### Computed change in volume per atom and distance to the site's neighbours of point defects in crystals that contain selenium

For 10 point defects in crystals that contain selenium, the change in volume per atom and distance to the site's neighbours were calculated with r2SCAN in VASP and collected in the table below.

\begin{tabular}{lrrrr}
\hline
crystal & crystal structure & defect & change in volume (\%) & mean distance to neighbours (Å) \\
\hline
SnPb2Se3 & P-3m1 & I-doped, cell of 24 atoms & 2.503 & 3.295 \\
Cu2ZnSnSe4 & I-42m & Te-doped, cell of 32 atoms & 2.728 & 2.871 \\
PdSe2 & Pa-3 & I-doped, cell of 24 atoms & 1.771 & 2.821 \\
Cd3SeS2 & I4/mmm & 10\% As & 0.789 & 2.784 \\
CdSe & wurtzite & 5.56\% Sb & 0.968 & 2.758 \\
Cd3Hg2Te3Se2 & R3m & Ag-doped, cell of 30 atoms & -1.052 & 2.738 \\
HgSe & zinc blende & S-doped, cell of 54 atoms & -0.464 & 2.592 \\
NbAg3Se4 & P-43m & P-doped, cell of 32 atoms & -0.862 & 2.424 \\
Cu2SeBr & R3m & 14.3\% Cl & -1.013 & 2.402 \\
BaCu2Se2 & I4/mmm & S-doped, cell of 25 atoms & -1.083 & 2.366 \\
\hline
\end{tabular}

The change in volume per atom was largest for Te-doped Cu2ZnSnSe4 and smallest for S-doped BaCu2Se2, with values of 2.728 % and -1.083 %. In most pairs of crystals, the one with the larger change in volume per atom also had the larger distance to the site's neighbours. Not every pair followed it. P-doped NbAg3Se4 had a larger change in volume per atom than Ag-doped Cd3Hg2Te3Se2 (-0.862 % against -1.052 %), but a distance to the site's neighbours of 2.424 Å, which was smaller than the 2.738 Å of Ag-doped Cd3Hg2Te3Se2.